Below are 11 elemental crystals, each with its volume per atom and density as calculated with PBEsol in the unnamed code.

| crystal | volume per atom (Å³) | density (g/cm³) |
|---|---|---|
| Re (fcc) | 14.6 | 21.2 |
| Bi (P2/m) | 33.1 | 10.5 |
| Mn (bcc) | 10.4 | 8.8 |
| Bi (diamond) | 46.0 | 7.5 |
| V (P6_3/mmc) | 13.4 | 6.3 |
| Ge (Im-3m) | 28.6 | 4.2 |
| Si (bcc) | 14.2 | 3.3 |
| B (fcc) | 5.8 | 3.1 |
| C (hcp) | 8.0 | 2.5 |
| P (I4_132) | 27.6 | 1.9 |
| K (C2/m) | 73.5 | 0.9 |

The density does not follow the volume per atom in any clear way here. Dividing the mean atomic mass (u) by the volume per atom (Å³) gives the density in u/Å³, and a factor of 1.6605 converts it to g/cm³.